The table below lists the surface energy, electron affinity, ionisation energy and band gap of 7 films that contain zirconium, all calculated with PBEsol in VASP 6.6.1.

```
crystal        crystal structure    film  surface energy (J/m²)  electron affinity (eV)  ionisation energy (eV)  band gap (eV)
ZrSiO4(001)               I4_1/a   5.2 Å                  1.067                   3.228                    7.42          4.192
ZrHfO4(100)                I-4m2   4.0 Å                  0.906                   2.896                    7.40          4.508
CaZrS3(010)                 Pnma   3.7 Å                  0.453                   4.076                    6.20          2.124
ZrO2(100)               P4_2/nmc   3.6 Å                  0.950                   2.642                    6.15          3.505
Zr2N2O(001)                 Pnma  16.8 Å                  2.155                   4.087                    4.88          0.796
ZrTiO4(001)                 P2_1  10.1 Å                  2.347                   1.668                    4.32          2.648
ZrSiC2(11-20)                R3m   8.2 Å                  1.449                   2.997                    3.74          0.743
```

Looking down the band gap column, the largest value belongs to ZrHfO4(100) (4.508 eV) and the smallest to ZrSiC2(11-20) (0.743 eV). On the whole, crystals with a larger band gap also have a higher ionisation energy, though not every pair follows this. ZrHfO4(100) goes against this: its band gap is larger than that of ZrSiO4(001) (4.508 eV against 4.192 eV), yet its ionisation energy is lower (7.40 eV against 7.42 eV).